Effective hole mass and density of crystals that contain lithium

We calculated the effective hole mass and density of 7 crystals that contain lithium with MS2 in VASP 6.6.1, and the results are listed below. The mean atomic mass is not a result of the calculations. It follows directly from the formula.

| crystal | hole mass (mₑ) | mean atomic mass (u) | density (g/cm³) |
|---|---|---|---|
| KLiNb2O6 (R32) | 1.947 | 32.8 | 4.6 |
| Li2MoGeO6 (R-3) | 1.925 | 27.8 | 4.9 |
| Li2TaVO6 (P4/m) | 1.805 | 34.2 | 5.5 |
| KLiNb2O6 (R3) | 1.771 | 32.8 | 4.3 |
| Li2TaNbO6 (P4/m) | 1.741 | 38.4 | 5.6 |
| Li2TaSbO6 (P4/m) | 1.559 | 41.3 | 6.1 |
| LiNbS3 (R3c) | 0.791 | 39.2 | 3.4 |

A higher mean atomic mass mostly goes with a smaller effective hole mass in this table, although the trend is not strict. KLiNb2O6 (R32) goes against this: its mean atomic mass is higher than that of Li2MoGeO6 (32.8 u against 27.8 u), yet its effective hole mass is larger (1.947 mₑ against 1.925 mₑ). Looking down the effective hole mass column, the largest value belongs to KLiNb2O6 (R32) (1.947 mₑ) and the smallest to LiNbS3 (0.791 mₑ).